For 13 tin-doped crystals that contain oxygen, the table gives the distance to the site's neighbours and change in volume per atom that rigid-ion Morse calculations in LAMMPS yield.

```
crystal   crystal structure                      defect  mean distance to neighbours (Å)  change in volume (%)
TiZnO3                  R-3  Sn-doped, cell of 40 atoms                            2.025                   1.1
SiO2               P4_2/mnm  Sn-doped, cell of 48 atoms                            1.981                   2.5
Ba2SiO4                Pnma  Sn-doped, cell of 28 atoms                            1.879                   4.8
BaTiO3     cubic perovskite  Sn-doped, cell of 40 atoms                            2.066                   1.2
Sc2Ge2O7               C2/m  Sn-doped, cell of 33 atoms                            1.909                   2.5
ZrO2                 P2_1/c  Sn-doped, cell of 24 atoms                            2.162                   0.5
GeO2               P4_2/mnm  Sn-doped, cell of 48 atoms                            2.009                   1.6
SiGeO4               I4_1md  Sn-doped, cell of 36 atoms                            1.988                   2.4
Zn2SiO4               I-42d  Sn-doped, cell of 28 atoms                            1.906                   4.0
Mg2GeO4              spinel  Sn-doped, cell of 56 atoms                            1.910                   1.5
Ni2SiO4              spinel  Sn-doped, cell of 28 atoms                            1.896                   5.3
Mg2SiO4              spinel  Sn-doped, cell of 56 atoms                            1.909                   2.5
MgCoGeO4               Imma  Sn-doped, cell of 28 atoms                            2.024                   2.6
```

When we move to crystals whose distance to the site's neighbours is larger, the change in volume per atom mostly becomes smaller. Sn-doped MgCoGeO4 runs against this tendency: its distance to the site's neighbours is larger than that of Sn-doped Mg2GeO4 (2.024 Å against 1.910 Å), yet its change in volume per atom is larger (2.6 % against 1.5 %). With 1.906 Å and 1.910 Å, Sn-doped Zn2SiO4 and Sn-doped Mg2GeO4 almost match in distance to the site's neighbours, yet they reach a change in volume per atom of 4.0 % and 1.5 %. The distance to the site's neighbours ranges from 1.879 Å for Sn-doped Ba2SiO4 to 2.162 Å for Sn-doped ZrO2. Splitting the table, we find a mean distance to the site's neighbours of 1.926 Å for the 6 crystals that contain silicon and of 2.015 Å for all others.